Listed below are the bulk modulus, density, formation energy and mean nearest-neighbour distance of 19 crystals that contain oxygen. All values were calculated at the SevenNet-0+D3(BJ) level, with SevenNet 0.13.0 used throughout.

```json
[
  {"crystal": "HfSi2SnO8 (I-4m2)", "bulk modulus (GPa)": 210, "density (g/cm³)": 6.1, "formation energy (eV/atom)": -2.7517, "mean nearest-neighbour distance (Å)": 1.717},
  {"crystal": "Sc3AlO6 (R3)", "bulk modulus (GPa)": 189, "density (g/cm³)": 3.9, "formation energy (eV/atom)": -3.4976, "mean nearest-neighbour distance (Å)": 1.979},
  {"crystal": "ScGaIn2O6 (R-3)", "bulk modulus (GPa)": 171, "density (g/cm³)": 6.1, "formation energy (eV/atom)": -2.2039, "mean nearest-neighbour distance (Å)": 2.042},
  {"crystal": "Ba3ZrHf2O9 (P-3m1)", "bulk modulus (GPa)": 165, "density (g/cm³)": 7.5, "formation energy (eV/atom)": -3.4624, "mean nearest-neighbour distance (Å)": 2.265},
  {"crystal": "ZrCdO3 (R3c)", "bulk modulus (GPa)": 162, "density (g/cm³)": 6.3, "formation energy (eV/atom)": -2.4677, "mean nearest-neighbour distance (Å)": 2.110},
  {"crystal": "BaSrZr2O6 (Fm-3m)", "bulk modulus (GPa)": 161, "density (g/cm³)": 5.6, "formation energy (eV/atom)": -3.3259, "mean nearest-neighbour distance (Å)": 2.276},
  {"crystal": "Mg2GeSnO6 (R3)", "bulk modulus (GPa)": 158, "density (g/cm³)": 5.2, "formation energy (eV/atom)": -2.2382, "mean nearest-neighbour distance (Å)": 1.967},
  {"crystal": "Sr2HfSnO6 (C2/m)", "bulk modulus (GPa)": 153, "density (g/cm³)": 6.9, "formation energy (eV/atom)": -2.9699, "mean nearest-neighbour distance (Å)": 2.160},
  {"crystal": "ScAl2Cu3O6 (C2/m)", "bulk modulus (GPa)": 149, "density (g/cm³)": 4.9, "formation energy (eV/atom)": -2.1994, "mean nearest-neighbour distance (Å)": 1.885},
  {"crystal": "AlInCu2O4 (Imm2)", "bulk modulus (GPa)": 148, "density (g/cm³)": 5.8, "formation energy (eV/atom)": -1.5903, "mean nearest-neighbour distance (Å)": 1.898},
  {"crystal": "Mg10ZnCdO12 (P-1)", "bulk modulus (GPa)": 147, "density (g/cm³)": 4.4, "formation energy (eV/atom)": -2.5730, "mean nearest-neighbour distance (Å)": 2.100},
  {"crystal": "La2YAlO6 (R-3)", "bulk modulus (GPa)": 141, "density (g/cm³)": 6.2, "formation energy (eV/atom)": -3.4528, "mean nearest-neighbour distance (Å)": 2.055},
  {"crystal": "La2YTaO7 (Cmmm)", "bulk modulus (GPa)": 137, "density (g/cm³)": 6.8, "formation energy (eV/atom)": -3.4154, "mean nearest-neighbour distance (Å)": 2.152},
  {"crystal": "In2SiGeO7 (Cm)", "bulk modulus (GPa)": 133, "density (g/cm³)": 5.3, "formation energy (eV/atom)": -2.0360, "mean nearest-neighbour distance (Å)": 1.766},
  {"crystal": "Y2Cu3BiO6 (C2/m)", "bulk modulus (GPa)": 115, "density (g/cm³)": 5.8, "formation energy (eV/atom)": -1.8953, "mean nearest-neighbour distance (Å)": 1.945},
  {"crystal": "TaBi3O7 (P-1)", "bulk modulus (GPa)": 100, "density (g/cm³)": 9.4, "formation energy (eV/atom)": -1.8922, "mean nearest-neighbour distance (Å)": 2.106},
  {"crystal": "Li8SiGeO8 (Amm2)", "bulk modulus (GPa)": 89, "density (g/cm³)": 2.8, "formation energy (eV/atom)": -2.2989, "mean nearest-neighbour distance (Å)": 1.808},
  {"crystal": "CuSiH12N2O6 (P-1)", "bulk modulus (GPa)": 48, "density (g/cm³)": 2.6, "formation energy (eV/atom)": -1.0653, "mean nearest-neighbour distance (Å)": 1.088},
  {"crystal": "Si2GeSnO8 (C2)", "bulk modulus (GPa)": 16, "density (g/cm³)": 3.5, "formation energy (eV/atom)": -2.1880, "mean nearest-neighbour distance (Å)": 1.673}
]
```

Crystals with a larger mean nearest-neighbour distance tend to have a higher density as well. Mg10ZnCdO12 goes against this: its mean nearest-neighbour distance is larger than that of HfSi2SnO8 (2.100 Å against 1.717 Å), yet its density is lower (4.4 g/cm³ against 6.1 g/cm³).